Table of elastic constant C13, product of resistivity and mean free path and formation energy for crystals of space group P4/mmm

Below you find the elastic constant C13, product of resistivity and mean free path and formation energy of 8 crystals of space group P4/mmm. None of these values were measured. They were calculated with PBEsol in the unnamed code.

```
crystal   C13 (GPa)  resistivity × mean free path (×10⁻¹⁶ Ω m²)  formation energy (eV/atom)
TaNb2Ru3     211.06                                        7.60                       -0.23
Cu2AgIr      182.69                                        7.64                        0.18
NbW3         183.63                                        9.03                       -0.06
ZrTaB2        78.72                                        9.79                       -0.55
CoNiSn2      114.30                                       10.96                        0.03
Al3PtRu2     143.69                                       11.12                       -0.82
Ti3Rh2Mo     130.80                                       12.80                       -0.61
ZrTaGe2       37.88                                       13.85                       -0.37
```

Let us start with the elastic constant C13. TaNb2Ru3 has the highest elastic constant C13 in the table, at 211.06 GPa. ZrTaGe2 has the lowest, at 37.88 GPa. Now compare the elastic constant C13 with the product of resistivity and mean free path. Crystals with a higher elastic constant C13 mostly have a smaller product of resistivity and mean free path. This is a tendency, not a strict rule. Take Al3PtRu2 and ZrTaB2 as a counterexample. Their elastic constant C13 values are 143.69 GPa and 78.72 GPa. Their product of resistivity and mean free path values are 11.12 ×10⁻¹⁶ Ω m² and 9.79 ×10⁻¹⁶ Ω m². So Al3PtRu2 has the higher elastic constant C13, but its product of resistivity and mean free path is larger.